Computed band gaps, crystals that contain hydrogen

For 14 crystals that contain hydrogen, the band gaps below were calculated with LDA in the unnamed plane-wave code. The mean atomic mass follows directly from the formula and is not a calculated value.

| crystal | structure | band gap (eV) | mean atomic mass (u) |
|---|---|---|---|
| InH | CsCl type | 0.0 | 57.91 |
| TlH | CsCl type | 0.0 | 102.69 |
| RbCaH3 | R-3m | 0.0 | 25.71 |
| ZrH2 | I4/mmm | 0.0 | 31.08 |
| CsH | R-3m | 1.7 | 66.96 |
| CsH | Pm-3m | 2.4 | 66.96 |
| CsH | zinc blende | 2.4 | 66.96 |
| NaH | R-3m | 3.1 | 12.00 |
| KHCO2 | Cmcm | 3.9 | 16.82 |
| BeH2 | Ibam | 4.7 | 3.68 |
| HCl | Imm2 | 4.8 | 18.23 |
| LiBH4 | P6_3mc | 6.4 | 3.63 |
| AlOOH | Pmn2_1 | 6.4 | 15.00 |
| BHO2 | P2_1/c | 6.5 | 10.95 |

Where the band gap is larger, the mean atomic mass tends to be lower. An exception: CsH (Pm-3m) has a larger band gap than RbCaH3 (2.4 eV against 0.0 eV), and still its mean atomic mass of 66.96 u is higher than that of RbCaH3, 25.71 u. The mean band gap is 5.6 eV among the 3 crystals that contain oxygen and 2.3 eV among the rest.